### Work function and density of states near the Fermi level of films that contain boron

Below are the work function and density of states near the Fermi level of 10 films that contain boron. None of these numbers are measured. They come from r2SCAN calculations done in VASP 6.6.1. The atomic positions and cell shapes were taken from a prior PBEsol relaxation.

| crystal | crystal structure | film | work function (eV) | DOS within 0.2 eV of the Fermi level (states/eV per atom) |
|---|---|---|---|---|
| CuRuBC(010) | Amm2 | 5.3 Å | 4.98 | 0.704 |
| NbCr2B3(001) | – | 9 Å, Nb at the surface | 3.70 | 0.628 |
| Co2AuRe3B3(100) | – | 8 Å, Au at the surface | 5.31 | 0.612 |
| LuNi2B2C(100) | I4/mmm | 5.1 Å | 4.26 | 0.496 |
| CoNiB2(010) | Amm2 | 8.6 Å | 4.97 | 0.468 |
| Ta2MoB6(11-20) | – | 9 Å, Mo at the surface | 5.26 | 0.419 |
| LuB2(11-20) | – | 10 Å, Lu at the surface | 3.45 | 0.382 |
| AlB2PN2(100) | Imm2 | 4.0 Å | 4.64 | 0.214 |
| Hf5V2B14(10-11) | – | 15 Å, V at the surface | 4.82 | 0.200 |
| AlB2(11-20) | – | 8 Å, Al at the surface | 4.95 | 0.179 |

Co2AuRe3B3(100) has the largest work function, at 5.31 eV, while LuB2(11-20) has the smallest, at 3.45 eV. For these crystals, knowing the work function does not help much in guessing the density of states near the Fermi level. Compare CuRuBC(010) with AlB2(11-20): the work function is 4.98 eV versus 4.95 eV, nearly equal, but the density of states near the Fermi level is 0.704 states/eV per atom versus 0.179 states/eV per atom.